Mean nearest-neighbour distance, minimum optical phonon frequency and maximum zone-centre phonon frequency without LO shift across crystals that contain tungsten

What the table holds is the mean nearest-neighbour distance, minimum optical phonon frequency and maximum zone-centre phonon frequency without LO shift of 14 crystals that contain tungsten, and every value comes from a CHGNet 0.3.0 calculation run in the chgnet package.

| crystal | structure | mean nearest-neighbour distance (Å) | min. optical phonon at Γ (cm⁻¹) | max. phonon at Γ, no LO shift (cm⁻¹) |
|---|---|---|---|---|
| W2MoO9 | P4/mmm | 1.93 | −189 | 818.56 |
| Hf2VWO8 | Cmmm | 2.02 | −182 | 712.12 |
| NbWO5 | I4mm | 1.91 | −177 | 1086.99 |
| WO3 | ReO3 type | 1.93 | −158 | 506.38 |
| TiIr2WO8 | Pm | 1.97 | −107 | 678.45 |
| WMoO6 | Amm2 | 1.84 | −69 | 868.97 |
| LiTiWO5 | Amm2 | 1.89 | 47 | 680.44 |
| Li2TiWO6 | Pmm2 | 1.86 | 60 | 814.52 |
| Li2HfWO6 | C2 | 2.00 | 68 | 743.28 |
| WSn3O8 | P2 | 2.02 | 79 | 486.99 |
| WMo | Cmmm | 2.75 | 80 | 162.68 |
| WSiO4 | P-42_1m | 1.83 | 104 | 869.35 |
| WSiO5 | Pm | 1.74 | 121 | 987.64 |
| WC | WC type | 2.21 | 373 | 415.23 |

On the whole, maximum zone-centre phonon frequency without LO shift and mean nearest-neighbour distance pull in opposite directions, in the sense that crystals whose maximum zone-centre phonon frequency without LO shift is higher mostly have a smaller mean nearest-neighbour distance. Not every pair fits. With 712.12 cm⁻¹, Hf2VWO8 has a higher maximum zone-centre phonon frequency without LO shift than WO3 (506.38 cm⁻¹), and still its mean nearest-neighbour distance of 2.02 Å is larger than that of WO3, 1.93 Å. Next, NbWO5 and WMoO6 give us one more exception. Even though NbWO5 has the higher maximum zone-centre phonon frequency without LO shift (1086.99 cm⁻¹, compared with 868.97 cm⁻¹ for WMoO6), the mean nearest-neighbour distance of NbWO5 is larger, at 1.91 Å against 1.84 Å. Here's how to read the minus signs in the frequency column: each one marks an imaginary phonon frequency. Where those show up, the structure isn't stable in the form we computed. Whether all of these crystals can be made is not something these calculations show, and some are known only on paper.